# Table of effective electron mass and minimum direct gap for crystals that contain selenium

Listed here are effective electron mass and minimum direct gap for 6 crystals that contain selenium. They were obtained from calculations with FLEUR at the WC level. Geometry relaxation had been carried out with PBE+D3(BJ) and was not repeated here.

| crystal | structure | electron mass (mₑ) | minimum direct gap (eV) |
|---|---|---|---|
| GaInSeS | R3m | 0.116 | 0.47 |
| Sn3Se5S | R3 | 0.265 | 0.67 |
| MoTeSe | P6_3mc | 0.480 | 1.30 |
| MoTeSe | R3m | 0.484 | 1.28 |
| HfPtSe2S2 | Pm | 0.492 | 0.67 |
| Mo2SeS3 | P3m1 | 0.556 | 1.33 |

In this table the minimum direct gap is largest for Mo2SeS3 and smallest for GaInSeS, with values of 1.33 eV and 0.47 eV. Crystals with a larger minimum direct gap tend to have a larger effective electron mass as well, though not in every case. The tendency does not hold for MoTeSe (P6_3mc) compared with HfPtSe2S2. With a larger minimum direct gap (1.30 eV, against 0.67 eV for HfPtSe2S2), MoTeSe (P6_3mc) has a smaller effective electron mass, 0.480 mₑ against 0.492 mₑ. For the 3 crystals in the table that contain molybdenum, the minimum direct gap averages 1.30 eV. The remaining crystals average 0.60 eV.